# Calculated mean nearest-neighbour distance, band gap, surface energy and electron affinity for films that contain oxygen

Using Quantum ESPRESSO and PBEsol, the mean nearest-neighbour distance, band gap, surface energy and electron affinity were calculated for 9 films that contain oxygen. The results are tabulated below.

```
crystal          crystal structure    film  mean nearest-neighbour distance (Å)  band gap (eV)  surface energy (J/m²)  electron affinity (eV)
Al2O3(0001)                   R-3c  10.8 Å                                1.810           4.85                  1.774                   1.750
BaZnO2(10-10)               P3_121  11.9 Å                                2.068           1.98                  0.898                   2.286
Ba2YNbO6(110)                Fm-3m   5.9 Å                                2.105           2.39                  1.240                   2.685
Bi2O3(010)                  P2_1/c   8.1 Å                                2.126           2.35                  0.365                   2.750
Sr2HfTiO6(100)                I4/m  11.2 Å                                2.041           3.07                  1.172                   3.170
HfTiO4(110)                   C2/m   3.6 Å                                1.875           3.79                  0.656                   3.846
Sc2SeSO(11-20)              P6_3mc   3.6 Å                                2.227           1.94                  0.734                   4.002
ZrTiO4(010)                   P2/c  10.2 Å                                1.905           3.16                  0.684                   4.780
ZnGaTlO4(11-20)                R3m   8.5 Å                                1.961           0.53                  0.895                   5.417
```

The band gap is largest for Al2O3(0001) and smallest for ZnGaTlO4(11-20), with values of 4.85 eV and 0.53 eV respectively. Taken as a whole, the entries with a larger mean nearest-neighbour distance show a smaller band gap in most cases. One departure concerns Ba2YNbO6(110) and ZnGaTlO4(11-20). The mean nearest-neighbour distance is 2.105 Å for Ba2YNbO6(110) and 1.961 Å for ZnGaTlO4(11-20), while the band gap is 2.39 eV and 0.53 eV respectively, so the band gap of Ba2YNbO6(110) is larger despite the larger mean nearest-neighbour distance.